# On the mean nearest-neighbour distance, lattice parameter b and lattice parameter c of crystals of space group Ibam

Calculations with PET-MAD-S 1.6+D3(BJ) in UPET yield the mean nearest-neighbour distance, lattice parameter b and lattice parameter c of 10 crystals of space group Ibam, which the table collects.

| crystal | mean nearest-neighbour distance (Å) | b (Å) | c (Å) |
|---|---|---|---|
| Sr2SeCl2 | 2.9024 | 10.65 | 8.213 |
| Sr2SCl2 | 2.8529 | 10.75 | 7.725 |
| Ba2ZnBi2 | 3.0587 | 14.43 | 7.102 |
| Ba2ZnSb2 | 2.9963 | 14.13 | 6.942 |
| SnSe2 | 2.5506 | 9.39 | 6.646 |
| Ba2ZnAs2 | 2.8377 | 13.41 | 6.520 |
| GeSe2 | 2.3696 | 9.28 | 6.126 |
| SiSe2 | 2.2788 | 9.80 | 5.829 |
| BeBr2 | 2.1880 | 10.30 | 5.537 |
| SiS2 | 2.1311 | 9.82 | 5.509 |

The lattice parameter c and the mean nearest-neighbour distance mostly rise together: crystals with a larger lattice parameter c usually show a larger mean nearest-neighbour distance. Sr2SeCl2 and Ba2ZnBi2 go against this tendency: Sr2SeCl2 has the larger lattice parameter c of the two (8.213 Å against 7.102 Å), yet its mean nearest-neighbour distance, 2.9024 Å, is smaller than that of Ba2ZnBi2, 3.0587 Å. No crystal here exceeds Ba2ZnBi2 in mean nearest-neighbour distance, and none falls below SiS2. Along SiSe2 2.2788 Å, GeSe2 2.3696 Å, SnSe2 2.5506 Å, where a single element moves down its group, the mean nearest-neighbour distance grows at every step.